This entry records density of states near the Fermi level and work function of 11 films that contain molybdenum. The values were calculated with PBE, using GPAW 26.7.0.

```
crystal          crystal structure                     film  DOS within 0.2 eV of the Fermi level (states/eV per atom)  work function (eV)
VMoH(010)                       Cm                    6.3 Å                                                        0.7                4.00
NbMo(100)                     Cmmm                    9.7 Å                                                        1.3                3.72
W2Mo(010)                     Cmmm                   14.3 Å                                                        0.9                3.98
AlMo3(010)                    Immm                    6.6 Å                                                        0.9                4.76
WMo(001)                         –   9 Å, Mo at the surface                                                        0.8                4.69
Nb3Mo2C5(001)                    –  11 Å, Mo at the surface                                                        0.5                4.26
Ni2WMo2(100)                  C2/m                    7.9 Å                                                        1.0                4.30
Ta4V3Mo2C9(001)                  –  14 Å, Mo at the surface                                                        0.5                4.32
TiMoHN(11-20)                  R3m                    7.4 Å                                                        0.6                3.60
NbMoSi4(100)                  Cmmm                    6.9 Å                                                        0.8                4.06
TaW2Mo2(100)                     –  13 Å, Ta at the surface                                                        0.7                3.81
```

Sorting by density of states near the Fermi level gave no clear order in work function.